## Calculated surface energy and work function of films with (0001) faces

The table lists the surface energy and work function of 17 films with (0001) faces, calculated with PBEsol in VASP.

| crystal | crystal structure | film | surface energy (J/m²) | work function (eV) |
|---|---|---|---|---|
| Ag(0001) | R-3m | 7.0 Å | 1.0 | 4.727 |
| Ti3Al(0001) | P6_3/mmc | 11.5 Å | 2.2 | 4.270 |
| Rh3W(0001) | P6_3/mmc | 10.8 Å | 2.8 | 5.332 |
| LaAu3(0001) | P6_3/mmc | 7.1 Å | 1.1 | 3.741 |
| Al3Cu2(0001) | P-3m1 | 15.0 Å | 1.3 | 4.288 |
| AlMoSi(0001) | P3_212 | 8.8 Å | 2.3 | 4.138 |
| Mg(0001) | hcp | 7.7 Å | 0.6 | 3.891 |
| Ru(0001) | hcp | 6.4 Å | 2.9 | 5.109 |
| Cu(0001) | P6_3/mmc | 4.1 Å | 1.6 | 4.849 |
| Y(0001) | hcp | 13.9 Å | 1.1 | 3.323 |
| Ti2O3(0001) | R-3c | 7.0 Å | 1.8 | 3.126 |
| Na(0001) | hcp | 15.5 Å | 0.2 | 2.956 |
| WPb2(0001) | P6_222 | 7.6 Å | 0.8 | 4.268 |
| Mn3Sn(0001) | P6_3/mmc | 6.4 Å | 1.9 | 4.535 |
| Co2Ru(0001) | CdI2 type | 12.2 Å | 2.7 | 5.053 |
| Mg3Sn(0001) | P6_3/mmc | 10.4 Å | 0.5 | 3.696 |
| Co(0001) | hcp | 9.9 Å | 2.5 | 5.108 |

On the whole, a larger work function goes with a higher surface energy. Compare WPb2(0001) and Ti2O3(0001): the first has the larger work function, 4.268 eV against 3.126 eV, but its surface energy is lower, 0.8 J/m² against 1.8 J/m². The highest surface energy in the table belongs to Ru(0001), the lowest surface energy to Na(0001). Although the work function of Ti3Al(0001) (4.270 eV) is close to that of WPb2(0001) (4.268 eV), their surface energies differ clearly, at 2.2 J/m² and 0.8 J/m².